Films with (001) faces that contain nitrogen and their density of states near the Fermi level and surface energy

Using VASP at the r2SCAN level, we obtain the density of states near the Fermi level and surface energy for 9 films with (001) faces that contain nitrogen. The table below summarizes them.

| crystal | crystal structure | film | DOS within 0.2 eV of the Fermi level (states/eV per atom) | surface energy (J/m²) |
|---|---|---|---|---|
| ZrTi2N3(001) | Immm | 13.8 Å | 0.368 | 3.02 |
| Ti4VN5(001) | Immm | 14.8 Å | 0.462 | 2.94 |
| Ti2N(001) | rutile | 4.5 Å | 0.962 | 2.82 |
| Nb3CN2(001) | Immm | 18.8 Å | 0.410 | 2.00 |
| Zr2TaC2N(001) | I4/mmm | 20.5 Å | 0.268 | 1.75 |
| HfN(001) | rock salt | 9.0 Å | 0.445 | 1.74 |
| Ti2NbN3(001) | I4/mmm | 19.2 Å | 0.434 | 1.53 |
| ThN(001) | rock salt | 7.7 Å | 0.346 | 1.31 |
| Ti2VN3(001) | I4/mmm | 6.3 Å | 0.490 | 1.21 |

The surface energy spans a range from 1.21 J/m² for Ti2VN3(001) to 3.02 J/m² for ZrTi2N3(001). The data reveal no systematic link between the surface energy and the density of states near the Fermi level. The 5 crystals that contain titanium have a mean surface energy of 2.30 J/m², the others one of 1.70 J/m².